Crystals of two elements: mean nearest-neighbour distance, minimum optical phonon frequency, minimum direct gap and maximum zone-centre phonon frequency without LO shift

Calculated values of mean nearest-neighbour distance, minimum optical phonon frequency, minimum direct gap and maximum zone-centre phonon frequency without LO shift follow for 11 crystals of two elements. Method: RPBE. Program: SIESTA.

```
crystal  structure  mean nearest-neighbour distance (Å)  min. optical phonon at Γ (cm⁻¹)  minimum direct gap (eV)  max. phonon at Γ, no LO shift (cm⁻¹)
SiO2      I4_1/amd                               1.7768                            330.5                    6.020                                 896.7
Ta2O5         Cmmm                               1.9541                            −87.0                    2.753                                 821.8
BP        wurtzite                               1.9815                            214.0                    2.768                                 807.9
AlN       wurtzite                               1.9086                            238.8                    4.098                                 709.9
SnO2      P4_2/nmc                               2.0922                             65.9                    0.399                                 656.8
GaN       wurtzite                               1.9904                            127.5                    1.667                                 640.0
ZrO2      P4_2/nmc                               2.0865                             45.3                    4.034                                 612.9
TiO2      I4_1/amd                               1.9619                             68.3                    2.378                                 588.2
ZnO       P4_2/mnm                               1.9952                             58.5                    1.084                                 554.4
ScN       P6_3/mmc                               2.1663                            200.4                    1.225                                 487.2
Na2O         Pn-3m                               2.2158                             15.2                    0.694                                 399.4
```

The trend is negative. Crystals whose mean nearest-neighbour distance is larger usually show a smaller minimum direct gap. Compare ZrO2 and TiO2. Mean nearest-neighbour distance: 2.0865 Å and 1.9619 Å. Minimum direct gap: 4.034 eV and 2.378 eV. So ZrO2 has the larger mean nearest-neighbour distance but the larger minimum direct gap.

Negative frequencies in the table are imaginary frequencies. They show that the structure is not stable in this form.